**Formation energy, density of states near the Fermi level and lattice parameter a across a set of crystals of space group Imm2 that contain nickel**

The table below collects the formation energy, density of states near the Fermi level and lattice parameter a of 9 crystals of space group Imm2 that contain nickel, all of them calculated with PBE in SIESTA.

| crystal | formation energy (eV/atom) | DOS within 0.2 eV of the Fermi level (states/eV per atom) | a (Å) |
|---|---|---|---|
| TiNiPt | -0.68 | 0.709 | 2.86 |
| NbNiPt | -0.50 | 0.729 | 2.81 |
| CoNiIrSi6 | -0.45 | 0.271 | 3.88 |
| VNiPt | -0.44 | 0.834 | 2.69 |
| CoNiPtSi6 | -0.40 | 0.176 | 3.90 |
| CoNiRuSi6 | -0.35 | 0.393 | 3.83 |
| Al2CoNi2 | -0.26 | 0.993 | 2.68 |
| NiPtMo | -0.25 | 0.711 | 2.73 |
| CoNiMoSi6 | -0.22 | 0.308 | 3.66 |

Comparing the lattice parameter a with the density of states near the Fermi level, one finds that a larger lattice parameter a goes with a lower density of states near the Fermi level in most of the table. A departure from this tendency is seen for NbNiPt and NiPtMo. Of the two, NbNiPt has the larger lattice parameter a, 2.81 Å compared with 2.73 Å, whereas its density of states near the Fermi level, 0.729 states/eV per atom, is higher than the 0.711 states/eV per atom of NiPtMo. Among these crystals the lattice parameter a is largest for CoNiPtSi6, at 3.90 Å, and smallest for Al2CoNi2, at 2.68 Å.